We used SevenNet with SevenNet-0 to calculate the formation energy, minimum optical phonon frequency, bulk modulus and mean nearest-neighbour distance of 8 crystals of space group Cm that contain carbon, and the table summarizes what came out.

| crystal | formation energy (eV/atom) | min. optical phonon at Γ (cm⁻¹) | bulk modulus (GPa) | mean nearest-neighbour distance (Å) |
|---|---|---|---|---|
| TaNb2C3 | -0.475 | 83 | 305.21 | 2.23 |
| TaNb5C3N3 | -0.788 | 28 | 296.48 | 2.19 |
| Ti6TaVC4 | -0.670 | 123 | 134.40 | 2.09 |
| NbSiC2 | -0.097 | 55 | 200.42 | 1.94 |
| Ta2Nb4C3 | -0.567 | 95 | 226.79 | 2.19 |
| NbSi7C8 | -0.203 | 112 | 194.86 | 1.90 |
| W3Mo2C5 | -0.089 | 85 | 375.22 | 2.20 |
| Sc3FeBC3 | -0.557 | 151 | 153.85 | 1.89 |

Of all the crystals listed, W3Mo2C5 has the highest bulk modulus (375.22 GPa) and Ti6TaVC4 the lowest (134.40 GPa). As a rule, though not in every case, the crystals with a larger mean nearest-neighbour distance are also those with a higher bulk modulus.

Ti6TaVC4 and NbSi7C8 go against this tendency: with a mean nearest-neighbour distance of 2.09 Å, Ti6TaVC4 exceeds NbSi7C8 (1.90 Å) in this respect, yet its bulk modulus, 134.40 GPa, is lower than that of NbSi7C8, 194.86 GPa. A similar mean nearest-neighbour distance, 2.19 Å for Ta2Nb4C3 and 2.20 Å for W3Mo2C5, does not mean a similar bulk modulus here: the values are 226.79 GPa and 375.22 GPa.